**Crystals of space group P4/mmm: calculated density and volume per atom**

For 8 crystals of space group P4/mmm, we calculated the density and volume per atom with PET-MAD-S 1.6, using UPET, and the results are collected in the table below. The mean atomic mass listed here is fixed by the formula and is therefore not an outcome of the calculations.

```json
[
  {"crystal": "ScTaPb2O6", "density (g/cm³)": 9.115, "mean atomic mass (u)": 73.63, "volume per atom (Å³)": 13.413},
  {"crystal": "AuSn3", "density (g/cm³)": 8.741, "mean atomic mass (u)": 138.28, "volume per atom (Å³)": 26.268},
  {"crystal": "Al2Pt", "density (g/cm³)": 7.890, "mean atomic mass (u)": 83.01, "volume per atom (Å³)": 17.471},
  {"crystal": "SnSb", "density (g/cm³)": 6.925, "mean atomic mass (u)": 120.23, "volume per atom (Å³)": 28.831},
  {"crystal": "ZrTi3Nb2N6", "density (g/cm³)": 6.674, "mean atomic mass (u)": 42.06, "volume per atom (Å³)": 10.464},
  {"crystal": "Ge4Se3S", "density (g/cm³)": 5.323, "mean atomic mass (u)": 69.94, "volume per atom (Å³)": 21.817},
  {"crystal": "NaSn", "density (g/cm³)": 4.575, "mean atomic mass (u)": 70.85, "volume per atom (Å³)": 25.717},
  {"crystal": "TiAl6Mo", "density (g/cm³)": 4.193, "mean atomic mass (u)": 38.21, "volume per atom (Å³)": 15.133}
]
```

There is a broad tendency for the density to be higher in crystals whose mean atomic mass is higher. The trend does not hold for SnSb and ScTaPb2O6. Although the mean atomic mass of SnSb, 120.23 u, is higher than that of ScTaPb2O6, 73.63 u, its density is lower, at 6.925 g/cm³ against 9.115 g/cm³. Although the atoms of SnSb are heavier, it is the less dense of the two, because they take up more room, with a volume per atom of 28.831 Å³ against 13.413 Å³ for ScTaPb2O6. The same kind of exception also appears for NaSn and ZrTi3Nb2N6, where the higher mean atomic mass belongs to NaSn (70.85 u against 42.06 u) and yet the density of NaSn is lower, at 4.575 g/cm³ compared with 6.674 g/cm³ for ZrTi3Nb2N6. The atoms of NaSn take up more space than those of ZrTi3Nb2N6, at 25.717 Å³ compared with 10.464 Å³, and this outweighs their greater mass, making NaSn the less dense crystal.